The table below holds the elastic constant C44, Poisson's ratio and bulk modulus of 10 crystals of space group P-6m2, obtained from PET-OMat-S calculations performed in UPET.

| crystal | C44 (GPa) | Poisson's ratio | bulk modulus (GPa) |
|---|---|---|---|
| Sc2InBi3 | 1.47 | 0.459 | 43.01 |
| La4TiAs4C | 12.66 | 0.395 | 48.66 |
| La2Co2I | 19.07 | 0.290 | 50.79 |
| MgTiHg6 | 13.28 | 0.379 | 51.95 |
| Cr2AsP | 118.14 | 0.150 | 58.57 |
| Al7Ag | 3.46 | 0.435 | 76.71 |
| Ti6SeS5 | 150.51 | 0.208 | 133.45 |
| Co5Ru3 | 98.97 | 0.275 | 217.24 |
| NbCo6Mo | 102.26 | 0.282 | 222.83 |
| TaV2N3 | 201.24 | 0.218 | 338.16 |

Sc2InBi3 has the highest Poisson's ratio in the table at 0.459, while Cr2AsP has the lowest at 0.150. Crystals with a higher Poisson's ratio tend to have a lower elastic constant C44. Compared with Cr2AsP, TaV2N3 has a higher Poisson's ratio, 0.218 against 0.150, and nevertheless a higher elastic constant C44, 201.24 GPa against 118.14 GPa.